The table below collects the work function and density of states near the Fermi level of 13 films with (10-10) faces, all of them calculated with LDA in CP2K. All structures had first been relaxed with r2SCAN, and the present calculations were carried out on these relaxed structures.

```json
[
  {"crystal": "Cu2Ag(10-10)", "crystal structure": "P-3m1", "film": "11.7 Å", "work function (eV)": 4.920, "DOS within 0.2 eV of the Fermi level (states/eV per atom)": 0.288},
  {"crystal": "Ni2Cu7(10-10)", "crystal structure": "P-31m", "film": "7.5 Å", "work function (eV)": 4.705, "DOS within 0.2 eV of the Fermi level (states/eV per atom)": 0.638},
  {"crystal": "Ti2GaC(10-10)", "crystal structure": "P6_3/mmc", "film": "5.3 Å", "work function (eV)": 4.378, "DOS within 0.2 eV of the Fermi level (states/eV per atom)": 0.951},
  {"crystal": "Al5Mo(10-10)", "crystal structure": "P6_322", "film": "8.5 Å", "work function (eV)": 4.266, "DOS within 0.2 eV of the Fermi level (states/eV per atom)": 0.510},
  {"crystal": "Cr2N(10-10)", "crystal structure": "P-31m", "film": "16.3 Å", "work function (eV)": 4.222, "DOS within 0.2 eV of the Fermi level (states/eV per atom)": 0.981},
  {"crystal": "MgGa3Ni4(10-10)", "crystal structure": "R-3m", "film": "3.6 Å", "work function (eV)": 4.104, "DOS within 0.2 eV of the Fermi level (states/eV per atom)": 0.533},
  {"crystal": "Zr6GeBi2(10-10)", "crystal structure": "P-62m", "film": "19.8 Å", "work function (eV)": 4.054, "DOS within 0.2 eV of the Fermi level (states/eV per atom)": 0.687},
  {"crystal": "Ti3Al2Mo(10-10)", "crystal structure": "P-3m1", "film": "11.6 Å", "work function (eV)": 4.028, "DOS within 0.2 eV of the Fermi level (states/eV per atom)": 0.761},
  {"crystal": "Sc2CO(10-10)", "crystal structure": "R-3m", "film": "4.6 Å", "work function (eV)": 4.011, "DOS within 0.2 eV of the Fermi level (states/eV per atom)": 0.349},
  {"crystal": "ScAgGe(10-10)", "crystal structure": "P-62m", "film": "19.7 Å", "work function (eV)": 4.005, "DOS within 0.2 eV of the Fermi level (states/eV per atom)": 0.352},
  {"crystal": "Zr6ZnSb2(10-10)", "crystal structure": "P-62m", "film": "19.8 Å", "work function (eV)": 4.004, "DOS within 0.2 eV of the Fermi level (states/eV per atom)": 0.863},
  {"crystal": "ZrS(10-10)", "crystal structure": "NiAs type", "film": "8.7 Å", "work function (eV)": 3.875, "DOS within 0.2 eV of the Fermi level (states/eV per atom)": 0.949},
  {"crystal": "MgSc2N(10-10)", "crystal structure": "P6_3/mmc", "film": "11.1 Å", "work function (eV)": 3.114, "DOS within 0.2 eV of the Fermi level (states/eV per atom)": 0.850}
]
```

The largest work function in the table belongs to Cu2Ag(10-10) and the smallest to MgSc2N(10-10), the two values being 4.920 eV and 3.114 eV. No clear connection between the work function and the density of states near the Fermi level can be made out in this table.